For 17 crystals that contain lanthanum, we calculated the band gaps. The calculations used PBE and were carried out in Quantum ESPRESSO. The crystal structures were relaxed beforehand with PBEsol. The mean atomic mass comes from the formula alone, not from the calculations.

| crystal | structure | band gap (eV) | mean atomic mass (u) |
|---|---|---|---|
| La2MnCoSi2 | P-4m2 | 0.000 | 75 |
| LaZnPt2 | P6_3/mmc | 0.000 | 149 |
| LaTiO3 | R-3c | 0.000 | 47 |
| SrLaSn8 | Amm2 | 0.000 | 118 |
| La2CoCuSb4 | P-4m2 | 0.000 | 111 |
| LaAg2 | Imma | 0.000 | 118 |
| La2BiO2 | I4/mmm | 0.000 | 104 |
| NaLaPb2O6 | I-42m | 0.179 | 67 |
| La8Te3Se3N4 | Pm | 0.730 | 99 |
| RbLaMg4As4 | P2/m | 0.983 | 62 |
| LaNbO4 | P-4m2 | 1.412 | 49 |
| La2PbS4 | I-42d | 2.169 | 88 |
| LaSc2BiO6 | I-42m | 2.301 | 53 |
| La2YScO6 | Amm2 | 3.409 | 51 |
| La4ScIn3O12 | P-1 | 3.556 | 57 |
| LaAlO3 | I4/mcm | 3.594 | 43 |
| La2Zr2O7 | Fd-3m | 3.957 | 52 |

The band gap and the mean atomic mass mostly pull in opposite directions. A larger band gap usually comes with a lower mean atomic mass. Compare La2PbS4 with LaTiO3. The band gap is 2.169 eV for La2PbS4 and 0.000 eV for LaTiO3. The mean atomic mass is 88 u for La2PbS4 and 47 u for LaTiO3. So La2PbS4 has the larger band gap but the higher mean atomic mass.

La4ScIn3O12 and LaNbO4 also go against the trend. La4ScIn3O12 has the larger band gap, at 3.556 eV against 1.412 eV. Yet its mean atomic mass of 57 u is higher than the 49 u of LaNbO4. Among the crystals, 3 contain scandium. Their mean band gap is 3.089 eV, compared with 0.930 eV for the others.